The table below holds the surface energy and mean nearest-neighbour distance for 13 films with (11-20) faces that contain copper. All values are computed with EAM in LAMMPS.

```
crystal,crystal structure,film,surface energy (J/m²),mean nearest-neighbour distance (Å)
AlCu(11-20),R-3m,6.9 Å,1.43,2.57
Cu2Ag(11-20),P-3m1,5.4 Å,1.36,2.54
Cu2Au(11-20),CdI2 type,6.8 Å,1.61,2.52
CoCu2(11-20),CdI2 type,6.2 Å,1.90,2.48
AlNiCu2(11-20),P3m1,4.0 Å,1.64,2.51
Cu(11-20),hcp,3.8 Å,2.17,2.50
AlCoCu(11-20),P3m1,5.3 Å,1.63,2.50
Cu3Au(11-20),R-3m,6.7 Å,1.55,2.52
AlCu2Ag2(11-20),R3m,7.0 Å,1.26,2.62
AlCuAg2(11-20),P3m1,5.7 Å,1.21,2.64
Al7Cu(11-20),R-3m,4.3 Å,1.20,2.71
TiCu(11-20),WC type,6.8 Å,1.67,2.66
FeNiCu(11-20),P3m1,5.0 Å,1.81,2.46
```

The mean nearest-neighbour distance ranges from 2.46 Å for FeNiCu(11-20) up to 2.71 Å for Al7Cu(11-20). Crystals with a higher surface energy mostly have a smaller mean nearest-neighbour distance.

Compare TiCu(11-20) with Cu2Ag(11-20). With 1.67 J/m² against 1.36 J/m², TiCu(11-20) has a higher surface energy, yet its mean nearest-neighbour distance of 2.66 Å is larger than the 2.54 Å of Cu2Ag(11-20). I see the same kind of exception for Cu(11-20) and FeNiCu(11-20). With 2.17 J/m², Cu(11-20) has a higher surface energy than FeNiCu(11-20) with 1.81 J/m², but its mean nearest-neighbour distance of 2.50 Å is larger than the 2.46 Å of FeNiCu(11-20).